Volume per atom and density of states near the Fermi level of crystals that contain sulfur

For 13 crystals that contain sulfur the table gives volume per atom and density of states near the Fermi level, each value calculated at the PBE level with GPAW.

| crystal | structure | volume per atom (Å³) | DOS within 0.2 eV of the Fermi level (states/eV per atom) |
|---|---|---|---|
| La2AlFeS6 | P4/mmm | 19.986 | 0.59 |
| ZnCuS2 | P-4m2 | 19.026 | 0.68 |
| Ba2CuS3 | P-6 | 35.512 | 0.67 |
| K2Sn2CS | P3m1 | 25.676 | 0.75 |
| CeAsS | P4/nmm | 21.942 | 1.86 |
| AgOsS3 | R3c | 18.149 | 0.69 |
| NaLiMn2S4 | Pmm2 | 17.618 | 0.44 |
| GePbS4 | Cmmm | 23.806 | 0.42 |
| CuAgS2 | P2_1/c | 19.865 | 0.39 |
| Cs2BaZrS4 | P-3m1 | 31.410 | 1.01 |
| TiAu4S4 | I-42m | 22.427 | 0.05 |
| CuS2 | Pnnm | 16.830 | 0.45 |
| BaNiS2 | P4/nmm | 21.960 | 0.50 |

Of all the crystals here, the density of states near the Fermi level is highest for CeAsS (1.86 states/eV per atom) and lowest for TiAu4S4 (0.05 states/eV per atom). Sorting by volume per atom leaves the densities of states near the Fermi level scattered, so for this set there is no clear link between them. For CeAsS and BaNiS2 the volume per atom barely differs (21.942 Å³, 21.960 Å³), whereas the density of states near the Fermi level clearly does (1.86 states/eV per atom, 0.50 states/eV per atom).